This table contains densities of states near the Fermi level of 12 crystals that contain tantalum, computed at the WC level with FLEUR. The crystal structures had been relaxed beforehand with PBEsol. The mean atomic mass is derived from the chemical formula rather than from the calculations.

```
crystal            DOS within 0.2 eV of the Fermi level (states/eV per atom)  mean atomic mass (u)
Ta3Nb (P4/mmm)                                                         1.398                 158.9
Ta3Ga2 (P4/mbm)                                                        0.321                 136.5
TaFeSi2Pb2 (C2/m)                                                      0.590                 117.9
TaNbMo2 (Heusler)                                                      0.587                 116.4
TaNb3Sb2As2 (Cm)                                                       0.233                 106.6
TaN (NiAs type)                                                        0.254                  97.5
HfTa2C3 (I4/mmm)                                                       0.287                  96.1
TaSiGe (P4/nmm)                                                        0.272                  93.9
TaSiGe2 (R3m)                                                          0.651                  88.6
Ta2VC3 (I4/mmm)                                                        0.395                  74.8
TaNiSi2 (P4/mmm)                                                       0.623                  74.0
Li2TaSe2 (P-4m2)                                                       0.813                  70.6
```

The density of states near the Fermi level is highest for Ta3Nb and lowest for TaNb3Sb2As2, with values of 1.398 states/eV per atom and 0.233 states/eV per atom respectively. In these data, the density of states near the Fermi level gives no clear indication of the mean atomic mass.